Band gaps for crystals that contain carbon

The table gives band gaps for 6 crystals that contain carbon, calculated with vdW-DF-cx in SIESTA. Geometries come from an earlier relaxation with LDA. The mean atomic mass comes from the formula, not from the calculations.

```
crystal         mean atomic mass (u)  band gap (eV)
Fe3RuC4 (R3)                   39.58           0.24
Fe6RuOsC8 (R3)                 45.15           0.21
Fe3OsC4 (R3)                   50.73           0.18
Ge3C (P3m1)                    57.48           0.00
ZrHfCN (Cm)                    73.93           0.00
Hf2CN (R-3m)                   95.75           0.00
```

Mean band gap: 0.21 eV for the 3 crystals that contain iron, 0.00 eV for the rest. Broadly, as the mean atomic mass rises here, the band gap falls.